The following table collects the calculated ionisation energy, minimum direct gap and mean nearest-neighbour distance of 10 films with (100) faces. The calculations were carried out in the unnamed plane-wave code at the HSE06 level.

```
crystal           crystal structure    film  ionisation energy (eV)  minimum direct gap (eV)  mean nearest-neighbour distance (Å)
BiVO4(100)                 I4_1/amd  11.0 Å                   8.183                      3.9                               1.7938
TeO2(100)                P2_12_12_1   8.6 Å                   7.411                      3.8                               1.8583
SrAlGaSe4(100)               P4/nbm   7.7 Å                   6.762                      3.5                               2.5079
Mg2AlAgS4(100)                I-42m  11.3 Å                   6.926                      2.7                               2.3041
Mg2InCuS4(100)                I-42m   8.4 Å                   5.796                      2.4                               2.3865
Mg2Zn2HgSe5(100)              I-4m2   6.2 Å                   5.924                      2.3                               2.4874
CdAg2SiS4(100)                I-42m  11.0 Å                   6.723                      2.1                               2.2464
MgZn2Hg2Te5(100)              I-4m2   6.7 Å                   5.423                      1.7                               2.6978
Al2CuAgTe4(100)               I-42m  15.2 Å                   5.625                      1.3                               2.5910
Sr2MgSb2(100)                Cmc2_1   7.1 Å                   4.026                      0.8                               2.9864
```

Of all crystals listed, Sr2MgSb2(100) has the largest mean nearest-neighbour distance (2.9864 Å) and BiVO4(100) the smallest (1.7938 Å). The ionisation energy and the mean nearest-neighbour distance tend to move in opposite directions across the table. The tendency does not hold for SrAlGaSe4(100) and Mg2InCuS4(100). With an ionisation energy of 6.762 eV, SrAlGaSe4(100) exceeds Mg2InCuS4(100) (5.796 eV), but the mean nearest-neighbour distance of SrAlGaSe4(100), 2.5079 Å, is larger than that of Mg2InCuS4(100), 2.3865 Å.